Calculated maximum atomic spin moment and ionisation energy of films that contain nickel

The table below summarises the maximum atomic spin moment and ionisation energy of 8 films that contain nickel. All values were obtained from r2SCAN calculations performed in VASP 6.6.1.

\begin{tabular}{lrrrr}
\hline
crystal & crystal structure & film & max. spin moment of an atom (μB) & ionisation energy (eV) \\
\hline
NaNiO2(100) & C2/m & 10.0 Å & 0.85 & 5.830 \\
NiAsO4(110) & I4\_1md & 13.2 Å & 1.01 & 7.606 \\
KMgNiIO6(11-20) & P312 & 5.2 Å & 1.04 & 6.186 \\
NbNiO4(010) & P2/c & 10.9 Å & 1.60 & 8.011 \\
Mg4NiO5(100) & C2/m & 17.1 Å & 1.64 & 4.362 \\
MgNiO2(001) & – & 8 Å, Ni at the surface & 1.69 & 4.337 \\
BaNiF4(010) & Cmc2\_1 & 14.4 Å & 1.77 & 6.531 \\
MnNiF6(11-20) & R-3 & 12.4 Å & 3.15 & 8.391 \\
\hline
\end{tabular}

The maximum atomic spin moment is largest for MnNiF6(11-20), at 3.15 μB, and smallest for NaNiO2(100), at 0.85 μB. The data provide no clear evidence of a correlation between the ionisation energy and the maximum atomic spin moment.